# Calculated work function and density of states near the Fermi level for films that contain aluminium

This page collects the calculated work function and density of states near the Fermi level of 7 films that contain aluminium, obtained with PBE in GPAW 26.7.0.

```
crystal       crystal structure                     film  work function (eV)  DOS within 0.2 eV of the Fermi level (states/eV per atom)
Al2CoPt(110)             P4/mmm                    4.2 Å               4.903                                                      0.769
Al2Pt(110)         antifluorite                   12.6 Å               4.487                                                      0.426
AlIn6(100)                 C2/m                   17.5 Å               3.890                                                      0.493
MgAl3Cu(001)                  –  12 Å, Mg at the surface               3.644                                                      0.399
TiNbAl6(010)               C2/m                    5.8 Å               4.350                                                      0.802
Ba2AlSb(010)                  –  10 Å, Sb at the surface               2.834                                                      0.927
TiAl6W(010)                C2/m                    7.6 Å               4.376                                                      0.627
```

There is no clear link between density of states near the Fermi level and work function here. Al2CoPt(110) has the largest work function in the table, 4.903 eV, and Ba2AlSb(010) the smallest work function, 2.834 eV.